The maximum zone-centre phonon frequency without LO shift, mean nearest-neighbour distance and lattice parameter c of 9 crystals with the hcp structure were calculated with GPAW 26.7.0 at the LDA level and are collected in the table.

```json
[
  {"crystal": "Ru", "max. phonon at Γ, no LO shift (cm⁻¹)": 270, "mean nearest-neighbour distance (Å)": 2.61, "c (Å)": 4.218},
  {"crystal": "Nb", "max. phonon at Γ, no LO shift (cm⁻¹)": 247, "mean nearest-neighbour distance (Å)": 2.80, "c (Å)": 5.151},
  {"crystal": "Sc", "max. phonon at Γ, no LO shift (cm⁻¹)": 241, "mean nearest-neighbour distance (Å)": 3.11, "c (Å)": 4.986},
  {"crystal": "Ta", "max. phonon at Γ, no LO shift (cm⁻¹)": 193, "mean nearest-neighbour distance (Å)": 2.84, "c (Å)": 5.060},
  {"crystal": "Ag", "max. phonon at Γ, no LO shift (cm⁻¹)": 188, "mean nearest-neighbour distance (Å)": 2.83, "c (Å)": 4.630},
  {"crystal": "Zr", "max. phonon at Γ, no LO shift (cm⁻¹)": 169, "mean nearest-neighbour distance (Å)": 3.12, "c (Å)": 5.075},
  {"crystal": "Y", "max. phonon at Γ, no LO shift (cm⁻¹)": 151, "mean nearest-neighbour distance (Å)": 3.43, "c (Å)": 5.522},
  {"crystal": "Hf", "max. phonon at Γ, no LO shift (cm⁻¹)": 112, "mean nearest-neighbour distance (Å)": 3.06, "c (Å)": 4.942},
  {"crystal": "Tl", "max. phonon at Γ, no LO shift (cm⁻¹)": 92, "mean nearest-neighbour distance (Å)": 3.34, "c (Å)": 5.389}
]
```

Of these crystals, Y has the largest lattice parameter c, at 5.522 Å, whilst Ru has the smallest lattice parameter c, at 4.218 Å. On the whole, the mean nearest-neighbour distance is larger where the lattice parameter c is larger. Not every pair fits. Nb has a lattice parameter c of 5.151 Å and Sc one of 4.986 Å, yet the mean nearest-neighbour distance of Nb (2.80 Å) is smaller than that of Sc (3.11 Å).